**Selected crystals of space group Cmmm that contain tungsten: calculated density and mean nearest-neighbour distance**

Values of density and mean nearest-neighbour distance are given for 16 crystals of space group Cmmm that contain tungsten. They were obtained from LDA calculations run in VASP 6.6.1. Unlike the other columns, the mean atomic mass requires no calculation beyond the formula.

\begin{tabular}{lrrr}
\hline
crystal & mean atomic mass (u) & density (g/cm³) & mean nearest-neighbour distance (Å) \\
\hline
TaW & 182.4 & 18.6 & 2.75 \\
W3Mo & 161.9 & 17.4 & 2.71 \\
ZrW & 137.5 & 13.0 & 2.82 \\
NbV2W3 & 124.4 & 14.0 & 2.61 \\
ZrV2W3 & 124.1 & 13.6 & 2.59 \\
TiW & 115.9 & 12.6 & 2.67 \\
AlW & 105.4 & 11.8 & 2.67 \\
Ta3WC4 & 96.8 & 15.1 & 2.20 \\
TaNbW2O8 & 64.1 & 9.5 & 1.99 \\
Hf2WMoO8 & 63.7 & 9.1 & 1.99 \\
Hf2NbWO8 & 63.5 & 9.0 & 2.01 \\
InWO4 & 60.4 & 8.5 & 1.97 \\
Hf2VWO8 & 60.0 & 8.8 & 1.97 \\
CrWSi4 & 58.0 & 7.7 & 2.52 \\
VWO4 & 49.8 & 8.2 & 1.92 \\
V2WMoO8 & 42.5 & 7.0 & 1.91 \\
\hline
\end{tabular}

ZrW has the largest mean nearest-neighbour distance in the table, 2.82 Å. The smallest is that of V2WMoO8, 1.91 Å. The table shows a broad positive relation between mean nearest-neighbour distance and mean atomic mass: a larger mean nearest-neighbour distance usually accompanies a higher mean atomic mass. An exception is CrWSi4: its mean nearest-neighbour distance is larger than that of TaNbW2O8 (2.52 Å against 1.99 Å), yet its mean atomic mass is lower (58.0 u against 64.1 u).